## Computed Young's modulus and maximum zone-centre phonon frequency without LO shift of crystals that contain gallium

The table below lists Young's modulus and maximum zone-centre phonon frequency without LO shift for 11 crystals that contain gallium. These are calculated values, obtained with SevenNet-0 using SevenNet 0.13.0.

```
crystal,structure,Young's modulus (GPa),"max. phonon at Γ, no LO shift (cm⁻¹)"
LuGaIn2,P4/mmm,31,105.1
Ga2InSb3,Imm2,37,176.1
Zr3Ga2Cu4,P-62m,96,207.7
Ti3Al2Ga,C2/m,73,284.3
GaP,zinc blende,73,287.1
AlGa2As2P,Pm,80,355.1
LuGa2Ni2C,I4/mmm,114,605.2
ZnGa4CdO8,C2/m,165,657.0
YScGa2O6,P-3m1,185,668.0
ScGaO3,C2/m,156,689.3
AlGa3InN5,Imm2,209,698.5
```

- If you compare maximum zone-centre phonon frequencies without LO shift and Young's moduli, the crystals with the higher maximum zone-centre phonon frequencies without LO shift mostly also have the higher Young's moduli.
- An example that does not fit is GaP against Zr3Ga2Cu4: 287.1 cm⁻¹ against 207.7 cm⁻¹ in maximum zone-centre phonon frequency without LO shift, but 73 GPa against 96 GPa in Young's modulus, so the Young's modulus of GaP is lower.
- If you take only the 3 crystals that contain oxygen, their mean maximum zone-centre phonon frequency without LO shift is 671.4 cm⁻¹. For the others it is 339.9 cm⁻¹.
- At the top end of the maximum zone-centre phonon frequency without LO shift column sits AlGa3InN5 with 698.5 cm⁻¹. At the bottom end sits LuGaIn2 with 105.1 cm⁻¹.